This table holds 10 crystals of space group R3m. For each one it gives the volume per atom and density, as calculated with PBEsol in VASP 6.6.1.

```
crystal     volume per atom (Å³)  density (g/cm³)
Ti3Nb2CN4                   9.91             6.66
Zr2Nb2RuN5                 10.77             8.32
Zn3Cd2O5                   13.47             6.18
MgZnCd2O4                  13.95             5.63
Zn2NiAuGe2                 16.42             8.96
Al4GaAsP4                  20.87             3.00
NaAlBrN                    23.45             2.55
Ga2In5As7                  26.66             5.51
Al2Ga2Sb3P                 26.80             4.57
Cd2PI                      30.87             5.15
```

The density and the volume per atom tend to move in opposite ways. A higher density usually comes with a smaller volume per atom. NaAlBrN and Cd2PI are a counterexample. With 5.15 g/cm³ against 2.55 g/cm³, Cd2PI has the higher density. But its volume per atom is larger: 30.87 Å³, against 23.45 Å³ for NaAlBrN. Why is Cd2PI denser than NaAlBrN when its atoms take up more room? Its atoms are heavier on average, 96 u against 36 u. Density is mean atomic mass over volume per atom. The higher mass outweighs the larger volume.